Table: band gaps of crystals that contain oxygen

This table holds the calculated band gaps of 8 crystals that contain oxygen. The calculations were done in GPAW at the PBE0@PBE level. The structures used here come from an earlier relaxation with PBEsol. The mean atomic mass in the table is not a calculated result. It follows directly from the formula.

\begin{tabular}{lrrr}
\hline
crystal & structure & band gap (eV) & mean atomic mass (u) \\
\hline
SiO2 & P3\_221 & 8.4 & 20 \\
Si3SnO8 & P3 & 6.1 & 28 \\
SrZrAl2O6 & I-42m & 5.4 & 33 \\
HfSi2SnO8 & I-4m2 & 5.5 & 40 \\
Sr2ZrSnO6 & C2/m & 6.7 & 48 \\
SrSnO3 & Pnma & 4.2 & 51 \\
Ba2BeO3 & Cmce & 5.2 & 55 \\
SrSn2PbO6 & P4/mmm & 3.9 & 63 \\
\hline
\end{tabular}

- The band gap and the mean atomic mass tend to move in opposite directions: where the band gap is larger, the mean atomic mass is usually lower.
- This does not hold for Sr2ZrSnO6 and SrZrAl2O6. The band gap of Sr2ZrSnO6 is larger (6.7 eV against 5.4 eV), but its mean atomic mass of 48 u is higher than the 33 u of SrZrAl2O6.
- Averaged over the 3 crystals that contain silicon, the band gap is 6.7 eV. For the remaining crystals the mean is 5.1 eV.

A calculation of this kind doesn't tell us whether a crystal can be made. Some of the crystals listed here exist only on paper.